**Calculated formation energy, mean nearest-neighbour distance and Fermi velocity of crystals that contain nitrogen**

Listed: formation energy, mean nearest-neighbour distance and Fermi velocity of 6 crystals that contain nitrogen. All values were calculated with PW91 in GPAW 26.7.0.

```
crystal  structure  formation energy (eV/atom)  mean nearest-neighbour distance (Å)  mean Fermi velocity (×10⁵ m/s)
WN         WC type                      -0.120                                 2.20                           6.973
MoN        WC type                      -0.352                                 2.18                           6.063
HfTaCN        P3m1                      -1.085                                 2.24                           4.829
HfNbCN        P3m1                      -1.090                                 2.24                           4.651
ZrHfCN        P3m1                      -1.243                                 2.31                           5.089
ZrTiN2       P-6m2                      -1.642                                 2.20                           4.069
```

The Fermi velocity ranges from 4.069 ×10⁵ m/s for ZrTiN2 to 6.973 ×10⁵ m/s for WN. The formation energy and the Fermi velocity tend to increase together. Against the tendency, the Fermi velocity of HfTaCN is lower than that of ZrHfCN (4.829 ×10⁵ m/s against 5.089 ×10⁵ m/s), although HfTaCN has the higher formation energy (-1.085 eV/atom against -1.243 eV/atom).